Calculations with r2SCAN in VASP 6.6.1 give the density of states near the Fermi level and substitution energy shown here. The set holds 12 point defects in crystals that contain hafnium.

| crystal | crystal structure | defect | DOS within 0.4 eV of the Fermi level (states/eV per atom) | substitution energy (eV) |
|---|---|---|---|---|
| Hf2Ti5NbSi8 | Pmm2 | Na-doped, cell of 32 atoms | 0.529 | 2.181 |
| HfCo4Ge6 | I-42m | Sb-doped, cell of 33 atoms | 0.509 | 1.022 |
| HfTiW2Si4 | Pm | As-doped, cell of 32 atoms | 0.487 | 0.489 |
| Hf5Ge3 | P6_3/mcm | Sb-doped, cell of 32 atoms | 0.485 | 0.796 |
| HfW2 | cubic Laves | Sc-doped, cell of 24 atoms | 0.459 | 0.714 |
| ZrHf3Mo2N6 | R3 | Pb-doped, cell of 48 atoms | 0.383 | 5.691 |
| HfTi2N3 | P-3m1 | Zr-doped, cell of 24 atoms | 0.364 | 0.187 |
| Hf2Ti4C3N3 | Cm | P-doped, cell of 24 atoms | 0.324 | 1.496 |
| HfTi2CN2 | P-3m1 | Bi-doped, cell of 24 atoms | 0.304 | 8.437 |
| HfTaNbC3 | I4mm | Sn-doped, cell of 30 atoms | 0.273 | 5.391 |
| Zr3HfCN3 | P3m1 | P-doped, cell of 32 atoms | 0.254 | 1.152 |
| HfC | rock salt | S-doped, cell of 54 atoms | 0.131 | -0.817 |

Substitution energy and density of states near the Fermi level do not follow each other in any clear way in this set. All defects here are neutral. Energies refer to atoms exchanged with the pure elements.